The table lists degree of spin polarisation near the Fermi level, density of states near the Fermi level and net spin moment per atom for 9 crystals that contain cobalt, all calculated at the TPSS level with VASP. All calculations start from structures relaxed with r2SCAN.

| crystal | structure | degree of spin polarisation (%) | DOS within 0.2 eV of the Fermi level (states/eV per atom) | net moment per atom (μB) |
|---|---|---|---|---|
| Co4PtGe | P-6m2 | 57.3 | 1.16 | 1.0 |
| In2Co3Bi2 | C2/m | 27.8 | 0.71 | 0.5 |
| CoNi2Pt3Si3 | I-4m2 | 11.7 | 0.73 | 0.1 |
| Ba2CoWO6 | Fm-3m | 100.0 | 0.49 | 0.3 |
| La2TiCoO6 | Fm-3m | 78.8 | 0.51 | 0.3 |
| CoCu2Sn | Heusler | 49.4 | 0.65 | 0.3 |
| Y3CoO6 | P-62m | 84.5 | 0.57 | 0.3 |
| CoNi2Ir3Si3 | P3m1 | 18.2 | 0.66 | 0.2 |
| CoWPb2O6 | Fm-3m | 100.0 | 0.46 | 0.3 |

Of all entries, Co4PtGe has the highest density of states near the Fermi level (1.16 states/eV per atom) and CoWPb2O6 the lowest (0.46 states/eV per atom). In general, the density of states near the Fermi level falls as the degree of spin polarisation near the Fermi level rises, with a few departures.

Compare Co4PtGe with CoNi2Ir3Si3. The degree of spin polarisation near the Fermi level of Co4PtGe is 57.3 %, that of CoNi2Ir3Si3 18.2 %, and yet the density of states near the Fermi level of Co4PtGe (1.16 states/eV per atom) is higher than that of CoNi2Ir3Si3 (0.66 states/eV per atom). Mean density of states near the Fermi level: 0.51 states/eV per atom for the 4 crystals that contain oxygen, 0.78 states/eV per atom for all others.